### Crystals of space group P2/m compared by lattice parameter b, Poisson's ratio, Fermi velocity and transverse speed of sound

Below are 9 crystals of space group P2/m with their lattice parameter b, Poisson's ratio, Fermi velocity and transverse speed of sound, each calculated with PBEsol using the unnamed plane-wave code.

| crystal | b (Å) | Poisson's ratio | mean Fermi velocity (×10⁵ m/s) | transverse speed of sound (km/s) |
|---|---|---|---|---|
| NbWMo2 | 4.462 | 0.3073 | 7.531 | 3.100 |
| ZrVMo2 | 4.316 | 0.3781 | 3.926 | 2.422 |
| ReW3 | 4.435 | 0.3025 | 6.149 | 2.785 |
| NbMo3 | 4.471 | 0.3116 | 7.332 | 3.319 |
| TiNbMo2 | 4.380 | 0.3735 | 3.919 | 2.565 |
| Nb2VRe | 4.424 | 0.3390 | 5.109 | 2.734 |
| HfVMo2 | 4.308 | 0.3687 | 3.916 | 2.275 |
| TiMo3 | 4.391 | 0.3310 | 4.673 | 3.133 |
| LaVMo2 | 3.832 | 0.3639 | 3.151 | 1.769 |

Where the lattice parameter b is larger, the Fermi velocity is mostly higher as well. NbMo3 runs against this: its lattice parameter b is larger than that of NbWMo2 (4.471 Å against 4.462 Å), but its Fermi velocity is lower (7.332 ×10⁵ m/s against 7.531 ×10⁵ m/s). The Fermi velocity is highest for NbWMo2 (7.531 ×10⁵ m/s) and lowest for LaVMo2 (3.151 ×10⁵ m/s).